Crystals that contain iron compared by maximum atomic spin moment and Fermi velocity

The table lists the maximum atomic spin moment and Fermi velocity of 15 crystals that contain iron, calculated with LDA (VWN) in FLEUR. Crystal structures come from a prior relaxation with PBE.

```
crystal   structure  max. spin moment of an atom (μB)  mean Fermi velocity (×10⁵ m/s)
FeNi         P4/mmm                              2.59                             4.3
FePt3    Cu3Au type                              3.19                             2.9
FePd           R-3m                              2.92                             3.6
FeCoNi         P3m1                              2.58                             2.4
MnFeNi2        Pmmm                              3.07                             2.6
MgFeCo2     Heusler                              2.59                             2.4
FePdRh2        P4mm                              2.80                             2.7
FeRu      CsCl type                              2.45                             3.6
Ti2MnFe      P4/mmm                              0.33                             3.2
InFeCo2     Heusler                              2.81                             4.9
MnFe2Co        Pmmm                              0.00                             2.3
FeSb      NiAs type                              1.32                             2.9
MnFe2Au        Pmm2                              3.22                             2.4
Fe2Ni        I4/mmm                              2.46                             3.4
Fe2CoPt         R3m                              2.76                             2.7
```

The maximum atomic spin moment is largest for MnFe2Au (3.22 μB) and smallest for MnFe2Co (0.00 μB). Fermi velocity and maximum atomic spin moment show no clear relation in this table. Mean maximum atomic spin moment: 1.66 μB for the 4 crystals that contain manganese, 2.59 μB for the rest.